Band gap, mean nearest-neighbour distance and density of crystals of space group R3m that contain bromine

For each of 10 crystals of space group R3m that contain bromine, the table shows the band gap, mean nearest-neighbour distance and density. These are calculated values (PBEsol, GPAW).

| crystal | band gap (eV) | mean nearest-neighbour distance (Å) | density (g/cm³) |
|---|---|---|---|
| Cs2SeI3Br3 | 1.0 | 2.9510 | 4.7 |
| CsGeBr3 | 0.4 | 2.8828 | 4.5 |
| RbYBr2Cl2 | 4.0 | 2.8516 | 3.6 |
| CsKSI3Br3 | 0.6 | 2.8331 | 4.3 |
| NaYBr2Cl2 | 3.8 | 2.8096 | 3.5 |
| Na2Li2AsBr | 0.0 | 2.6947 | 2.3 |
| MgHgSbBr | 0.0 | 2.6568 | 5.1 |
| MgHgAsBr | 0.0 | 2.5667 | 5.3 |
| MgHgPBr | 0.0 | 2.5031 | 4.9 |
| AlCuBrN | 0.0 | 2.0503 | 4.7 |

CsGeBr3 and RbYBr2Cl2 have nearly the same mean nearest-neighbour distance (2.8828 Å and 2.8516 Å) but clearly different band gap (0.4 eV and 4.0 eV). As a rule, a larger mean nearest-neighbour distance comes with a larger band gap here, with some exceptions. The tendency does not hold for CsGeBr3 and NaYBr2Cl2. With 2.8828 Å, CsGeBr3 has a larger mean nearest-neighbour distance than NaYBr2Cl2 (2.8096 Å), while its band gap, 0.4 eV, is smaller than that of NaYBr2Cl2 (3.8 eV). Averaged over the 3 crystals that contain magnesium, the band gap is 0.0 eV. For the others it is 1.4 eV.